**Point defects in crystals that contain oxygen: gap between filled and empty levels, change in volume per atom and maximum atomic spin moment**

The table lists the gap between filled and empty levels, change in volume per atom and maximum atomic spin moment of 17 point defects in crystals that contain oxygen. All values were calculated with HISS in the unnamed code.

| crystal | crystal structure | defect | gap between filled and empty levels (eV) | change in volume (%) | max. spin moment of an atom (μB) |
|---|---|---|---|---|---|
| HfSiO4 | I4_1/amd | 25% V | 4.26 | −2.987 | 1.0 |
| YTaO4 | C2/c | 12.5% Mo | 3.22 | −0.133 | 0.6 |
| SiO2 | C2/c | 8.33% Br | 3.21 | 11.523 | 0.1 |
| Y2O3 | Ia-3 | P-doped, cell of 40 atoms | 2.55 | 2.317 | 0.4 |
| Li2O | Pnma | 6.25% P | 2.33 | 7.983 | 0.4 |
| BiFeO3 | R3c | Li-doped, cell of 40 atoms | 2.29 | −2.156 | 4.1 |
| SrZrO3 | Pnma | 4.17% P | 2.20 | 3.374 | 0.5 |
| Mg2SiO4 | P-3m1 | Bi-doped, cell of 42 atoms | 2.12 | 3.737 | 0.3 |
| Ta2O5 | Pmmn | 5% As | 2.10 | 4.640 | 0.5 |
| In2Si2O7 | C2/m | Hg-doped, cell of 33 atoms | 1.91 | 1.007 | 0.3 |
| LiNbO3 | R3c | 25% Si | 1.87 | 0.646 | 1.2 |
| TiO2 | Pnma | 6.25% Sb | 1.78 | 1.251 | 0.4 |
| In2O3 | R-3c | 25% Li | 1.58 | 1.217 | 0.7 |
| GeO2 | Pbcn | Cu-doped, cell of 24 atoms | 1.43 | 0.298 | 0.6 |
| WO3 | P6/mmm | 11.1% Mn | 1.39 | −0.921 | 2.6 |
| YAlO3 | Pnma | Zn-doped, cell of 40 atoms | 1.33 | 1.607 | 0.2 |
| CaWO4 | I4_1/a | 12.5% Bi | 0.00 | 0.374 | 0.2 |

The change in volume per atom tends to fall as the maximum atomic spin moment rises. Some crystals do not follow this. Compare SrZrO3 with 4.17% P with CaWO4 with 12.5% Bi. The maximum atomic spin moment of SrZrO3 with 4.17% P is larger, at 0.5 μB versus 0.2 μB. Its change in volume per atom, at 3.374 % versus 0.374 %, is larger all the same.